Computed bulk modulus, Young's modulus and mean nearest-neighbour distance across crystals that contain niobium

This table contains 17 crystals that contain niobium and their bulk modulus, Young's modulus and mean nearest-neighbour distance, each calculated with PET-MAD-S 1.6 in UPET.

```
crystal      structure  bulk modulus (GPa)  Young's modulus (GPa)  mean nearest-neighbour distance (Å)
Ta3Nb2          I4/mmm                 122                   70.7                                2.868
Nb3Te4          P6_3/m                  54                   76.5                                2.804
Nb2W3Mo           P3m1                 185                  223.7                                2.766
ZrNbGe4           F222                 120                  216.4                                2.682
HfNbV4            R-3m                 128                  129.6                                2.667
Ti2NbSi2Ge        P2/m                 126                  133.7                                2.582
Zr2Nb2Si3Ge         Pm                 152                  225.6                                2.554
ZrTaNb4N6           Cm                 252                  485.2                                2.232
Ta3NbC4           Cmmm                 248                  345.2                                2.224
HfTa2NbN4         Cmmm                 260                  241.8                                2.208
Hf2NbMoN4        P-6m2                 244                  405.7                                2.205
Nb3CN2            Immm                 274                  305.5                                2.182
Ta2NbV2C5           Cm                 218                  360.2                                2.131
NbVCN             P3m1                 267                  424.7                                2.123
Nb2V2CN3          Cmmm                 281                  314.5                                2.110
HfNbO4              Pc                 223                  249.3                                2.060
NbSi4C5           P3m1                 204                  320.4                                1.913
```

Of the crystals listed, Ta3Nb2 has the largest mean nearest-neighbour distance (2.868 Å) and NbSi4C5 the smallest mean nearest-neighbour distance (1.913 Å). Crystals with a larger mean nearest-neighbour distance tend to have a lower Young's modulus.

ZrTaNb4N6 and HfNbO4 run against this tendency: ZrTaNb4N6 has the larger mean nearest-neighbour distance (2.232 Å against 2.060 Å), yet its Young's modulus is higher (485.2 GPa against 249.3 GPa). ZrTaNb4N6 and HfTa2NbN4 match closely in mean nearest-neighbour distance (2.232 Å, 2.208 Å) but not in Young's modulus (485.2 GPa, 241.8 GPa).